### Ionisation energy, surface energy, band gap and electron affinity of films that contain gallium

The table lists ionisation energy, surface energy, band gap and electron affinity for 9 films that contain gallium, all calculated with r2SCAN in VASP.

| crystal | crystal structure | film | ionisation energy (eV) | surface energy (J/m²) | band gap (eV) | electron affinity (eV) |
|---|---|---|---|---|---|---|
| AlGa4P5(100) | Imm2 | 3.9 Å | 5.93 | 0.74 | 2.306 | 3.629 |
| GaIn4Sb3As2(010) | Cm | 4.4 Å | 5.12 | 0.38 | 1.471 | 3.652 |
| AlGa4As5(100) | Imm2 | 8.1 Å | 5.30 | 0.75 | 1.360 | 3.939 |
| AlGaIn2P4(010) | Cm | 6.0 Å | 5.63 | 0.87 | 0.896 | 4.735 |
| CaGaGeH(11-20) | P3m1 | 8.3 Å | 4.29 | 0.86 | 0.798 | 3.494 |
| GaIn4Sb5(100) | I-4m2 | 9.3 Å | 4.74 | 0.46 | 0.753 | 3.989 |
| Ga4SbAsP2(11-20) | R3m | 6.1 Å | 5.28 | 0.71 | 0.472 | 4.813 |
| GaIn2Sb3(010) | Imm2 | 20.3 Å | 4.62 | 0.48 | 0.455 | 4.162 |
| Al4GaSb5(11-20) | R3m | 6.5 Å | 5.09 | 0.66 | 0.278 | 4.811 |

In crystals whose band gap is larger, the electron affinity is mostly smaller. Compare GaIn4Sb3As2(010) with CaGaGeH(11-20): GaIn4Sb3As2(010) has the larger band gap (1.471 eV against 0.798 eV) but the larger electron affinity (3.652 eV against 3.494 eV). The largest electron affinity in the table is that of Ga4SbAsP2(11-20) (4.813 eV), the smallest that of CaGaGeH(11-20) (3.494 eV).